### Calculated volume per atom, density and basal-plane lattice thermal conductivity at 300 K for crystals that contain magnesium

For 8 crystals that contain magnesium we computed the volume per atom, density and basal-plane lattice thermal conductivity at 300 K with PET-MAD-S 1.6 in UPET, and the results are collected in the table. The mean atomic mass is included for reference and is simply worked out from the formula of each crystal.

```
crystal           mean atomic mass (u)  volume per atom (Å³)  density (g/cm³)  basal-plane lattice thermal conductivity at 300 K (W/(m K))
MgBe2N2 (P-3m1)                  14.07                  7.56              3.1                                                        42.38
MgZn3S4 (I-42m)                  43.59                 20.32              3.6                                                        21.00
MgZnO2 (P4/mmm)                  30.42                  9.52              5.3                                                        19.38
MgZnSe2 (P-4m2)                  61.91                 24.47              4.2                                                        17.93
KMgP (P4/nmm)                    31.46                 24.97              2.1                                                         5.79
CaMg2Sb2 (P-3m1)                 66.44                 28.43              3.9                                                         4.80
K2Mg2SbP (P4mm)                  46.59                 28.22              2.7                                                         4.01
MgCdSe2 (R-3m)                   73.66                 21.73              5.6                                                         1.99
```

The volume per atom and the basal-plane lattice thermal conductivity at 300 K broadly run against each other here. Where the volume per atom is larger, the basal-plane lattice thermal conductivity at 300 K is mostly lower. An example that breaks the trend is KMgP, which has a larger volume per atom than MgCdSe2 (24.97 Å³ and 21.73 Å³) but a basal-plane lattice thermal conductivity at 300 K that is higher (5.79 W/(m K) and 1.99 W/(m K)).